# Table of maximum shift of a host atom and outward shift of the neighbours for point defects in crystals that contain titanium

The table below lists the maximum shift of a host atom and outward shift of the neighbours of 13 point defects in crystals that contain titanium, all calculated with EAM in LAMMPS 22 Jul 2025.

```json
[
  {"crystal": "TiMo8", "crystal structure": "I4/mmm", "defect": "Ti-on-Mo antisite (next to 6 Mo and 2 Ti), cell of 27 atoms", "max. shift of a host atom (Å)": 0.03, "mean outward shift of neighbours (Å)": 0.01},
  {"crystal": "TiTaAl6", "crystal structure": "P4/mmm", "defect": "Al-on-Ta antisite, cell of 32 atoms", "max. shift of a host atom (Å)": 0.03, "mean outward shift of neighbours (Å)": 0.00},
  {"crystal": "TiTaNi4", "crystal structure": "F-43m", "defect": "Ni-on-Ta antisite, cell of 24 atoms", "max. shift of a host atom (Å)": 0.03, "mean outward shift of neighbours (Å)": 0.00},
  {"crystal": "Ti3Al", "crystal structure": "P6_3/mmc", "defect": "Al-on-Ti antisite, cell of 24 atoms", "max. shift of a host atom (Å)": 0.02, "mean outward shift of neighbours (Å)": -0.01},
  {"crystal": "TiW", "crystal structure": "CsCl type", "defect": "Ti-on-W antisite, cell of 32 atoms", "max. shift of a host atom (Å)": 0.05, "mean outward shift of neighbours (Å)": -0.01},
  {"crystal": "TiAl", "crystal structure": "WC type", "defect": "Ti vacancy, cell of 35 atoms", "max. shift of a host atom (Å)": 0.03, "mean outward shift of neighbours (Å)": -0.02},
  {"crystal": "Ti2Ag", "crystal structure": "I4/mmm", "defect": "Ag vacancy, cell of 26 atoms", "max. shift of a host atom (Å)": 0.05, "mean outward shift of neighbours (Å)": -0.03},
  {"crystal": "TiAl3", "crystal structure": "Cmmm", "defect": "Ti vacancy, cell of 35 atoms", "max. shift of a host atom (Å)": 0.04, "mean outward shift of neighbours (Å)": -0.03},
  {"crystal": "Zr2Ti3", "crystal structure": "Cm", "defect": "Ti vacancy (site 4 of 6), cell of 29 atoms", "max. shift of a host atom (Å)": 0.13, "mean outward shift of neighbours (Å)": -0.04},
  {"crystal": "TiMo6", "crystal structure": "C2/m", "defect": "Mo vacancy (next to 8 Mo), cell of 27 atoms", "max. shift of a host atom (Å)": 0.08, "mean outward shift of neighbours (Å)": -0.06},
  {"crystal": "TiW7", "crystal structure": "P2/m", "defect": "W vacancy (site 3 of 4), cell of 31 atoms", "max. shift of a host atom (Å)": 0.08, "mean outward shift of neighbours (Å)": -0.06},
  {"crystal": "TiTa3", "crystal structure": "Fm-3m", "defect": "Ti vacancy, cell of 31 atoms", "max. shift of a host atom (Å)": 0.08, "mean outward shift of neighbours (Å)": -0.08},
  {"crystal": "TiTaMo4", "crystal structure": "Amm2", "defect": "Mo vacancy (next to 4 Mo, 2 Ta and 2 Ti), cell of 35 atoms", "max. shift of a host atom (Å)": 0.14, "mean outward shift of neighbours (Å)": -0.09}
]
```

Broadly, where the outward shift of the neighbours is larger, the maximum shift of a host atom is smaller. Compare the Ti-on-Mo antisite in TiMo8 and the Al-on-Ti antisite in Ti3Al. The Ti-on-Mo antisite in TiMo8 has the larger outward shift of the neighbours, 0.01 Å against -0.01 Å, yet the maximum shift of a host atom of the Ti-on-Mo antisite in TiMo8, at 0.03 Å, is larger than the 0.02 Å of the Al-on-Ti antisite in Ti3Al.

Another case runs against the tendency as well. Although the outward shift of the neighbours of the Ti vacancy in Zr2Ti3 (-0.04 Å) is larger than that of the Ti vacancy in TiTa3 (-0.08 Å), the maximum shift of a host atom of the Ti vacancy in Zr2Ti3 is larger than that of the Ti vacancy in TiTa3, with 0.13 Å against 0.08 Å. The Ti-on-Mo antisite in TiMo8 has the largest outward shift of the neighbours in the table, at 0.01 Å, and the Mo vacancy in TiTaMo4 has the smallest outward shift of the neighbours, at -0.09 Å.